Calculated formation energy and maximum atomic spin moment of crystals of space group C2/m

Calculated values of formation energy and maximum atomic spin moment are reported here for 12 crystals of space group C2/m. All calculations used PBE+U as implemented in VASP.

| crystal | formation energy (eV/atom) | max. spin moment of an atom (μB) |
|---|---|---|
| Cs2NaNi3F12 | -2.37 | 1.1 |
| BaLu2Ni2O7 | -2.62 | 1.5 |
| Ba2NiB2O6 | -2.80 | 1.8 |
| V4AlInO8 | -2.49 | 2.4 |
| LiTi2CoF11 | -3.37 | 2.8 |
| Zn2Cr3CoO8 | -2.07 | 2.9 |
| Sr2LaMn3O9 | -2.67 | 3.5 |
| Na2Nb4Fe2O13 | -2.64 | 3.7 |
| SrMn3O6 | -2.21 | 3.8 |
| RbKMn2F8 | -2.95 | 3.9 |
| Na3Fe3TeO8 | -1.76 | 4.3 |
| EuGd2F8 | -4.32 | 6.8 |

The maximum atomic spin moment ranges from 1.1 μB for Cs2NaNi3F12 to 6.8 μB for EuGd2F8. Within this set, formation energy does not follow maximum atomic spin moment in any clear way. Separating the 3 crystals that contain nickel from the others gives mean maximum atomic spin moments of 1.5 μB and 3.8 μB, respectively.